Point defects in crystals that contain hydrogen: distance to the site's neighbours, maximum atomic spin moment and substitution energy

Calculated with PBEsol in the unnamed code: distance to the site's neighbours, maximum atomic spin moment and substitution energy for 10 point defects in crystals that contain hydrogen.

\begin{tabular}{lrrrrr}
\hline
crystal & crystal structure & defect & mean distance to neighbours (Å) & max. spin moment of an atom (μB) & substitution energy (eV) \\
\hline
MnNiHO3 & Cmc2\_1 & Al-doped, cell of 24 atoms & 1.87 & 3.200 & -3.1 \\
MnHO2 & P2\_1/c & N-doped, cell of 32 atoms & 1.06 & 3.035 & 2.7 \\
ZrTiH2 & Pmmm & Mn-doped, cell of 32 atoms & 1.77 & 2.423 & 1.2 \\
ZnH2O2 & – & Ni-doped, sheet, cell of 45 atoms & 2.05 & 1.564 & 1.6 \\
FeHO2 & Pmn2\_1 & Ga-doped, cell of 32 atoms & 1.97 & 0.866 & -1.1 \\
Zn2PHO5 & P-1 & Cu-doped, cell of 36 atoms & 2.03 & 0.631 & 2.3 \\
Li4HN & I4\_1/a & C-doped, cell of 24 atoms & 2.14 & 0.455 & 3.9 \\
AlHO2 & Pa-3 & N-doped, cell of 32 atoms & 1.32 & 0.300 & 5.4 \\
LiHS & Ama2 & Pb-doped, cell of 48 atoms & 2.89 & 0.179 & 3.5 \\
PH4F & P6\_3mc & S-doped, cell of 36 atoms & 1.39 & 0.127 & 4.8 \\
\hline
\end{tabular}

On the whole, substitution energy runs against maximum atomic spin moment: the larger the maximum atomic spin moment, the lower the substitution energy, with exceptions. One exception: the maximum atomic spin moment of N-doped MnHO2 is larger than that of Ga-doped FeHO2, 3.035 μB against 0.866 μB, yet its substitution energy, 2.7 eV, is higher than −1.1 eV. The largest maximum atomic spin moment belongs to Al-doped MnNiHO3 (3.200 μB), the smallest maximum atomic spin moment to S-doped PH4F (0.127 μB). Neutral defects only. Energies assume exchange of atoms with the pure elements.